We calculated the volumes per atom of 11 crystals of three elements with MACE-MPA-0, using MACE, and collect the values below. Unlike the other columns, the mean atomic mass comes from the formula and not from the calculations.

```
crystal	structure	mean atomic mass (u)	volume per atom (Å³)
MnAl2B6	C2/m	19	8.06
Ca3BN3	P4/mmm	25	14.86
MgZn2O3	Cm	34	12.31
Mn4CdO8	C2/m	35	13.24
Mg4Ta2O9	P3c1	40	11.20
VMoN2	P-3m1	44	9.53
VMn2Al	P4_2/mmc	47	12.36
LuYO3	R32	62	14.25
MnTlF3	cubic perovskite	63	16.18
Na2WSe4	P-62m	78	23.82
Al2GaTl	P2/m	82	21.19
```

The volume per atom is largest for Na2WSe4 at 23.82 Å³ and smallest for MnAl2B6 at 8.06 Å³. Crystals with a larger volume per atom mostly have a higher mean atomic mass as well. Compare Ca3BN3 and VMoN2: the volume per atom is 14.86 Å³ for Ca3BN3 and 9.53 Å³ for VMoN2, while the mean atomic mass is 25 u and 44 u. Against the tendency, the mean atomic mass of Ca3BN3 is lower.